**Calculated minimum direct gaps for crystals that contain oxygen**

For 9 crystals that contain oxygen, the table gives minimum direct gaps. Everything in it was computed with LDA in Elk. The atomic positions and cells were relaxed with PBEsol first, and the calculations here were run on those structures. The mean atomic mass is taken from the formula, not from any of the calculations.

```
crystal                    minimum direct gap (eV)  mean atomic mass (u)
Ca4SbPO (I4mm)                                 1.2                  47.0
SrZrAl2O6 (P4/mmm)                             2.3                  32.9
ScTaO4 (Cmmm)                                  2.5                  48.3
NaSbO3 (R-3)                                   2.9                  38.5
LaMgScO4 (I4mm)                                2.9                  38.9
KSbO3 (R-3)                                    2.9                  41.8
CaZrO3 (cubic perovskite)                      3.5                  35.9
KScO2 (R-3m)                                   4.0                  29.0
ScAlO3 (R3c)                                   4.8                  24.0
```

Of all the crystals listed, ScAlO3 has the largest minimum direct gap and Ca4SbPO the smallest minimum direct gap: 4.8 eV and 1.2 eV, respectively. Broadly, the crystals with a larger minimum direct gap are the ones with a lower mean atomic mass, though there are exceptions.

It doesn't hold for LaMgScO4 and SrZrAl2O6. With 2.9 eV against 2.3 eV, LaMgScO4 has the larger minimum direct gap of the two, yet its mean atomic mass (38.9 u) is higher than that of SrZrAl2O6 (32.9 u). Split the table by whether the crystals contain antimony: the 3 that do average 2.3 eV in minimum direct gap, the others 3.3 eV.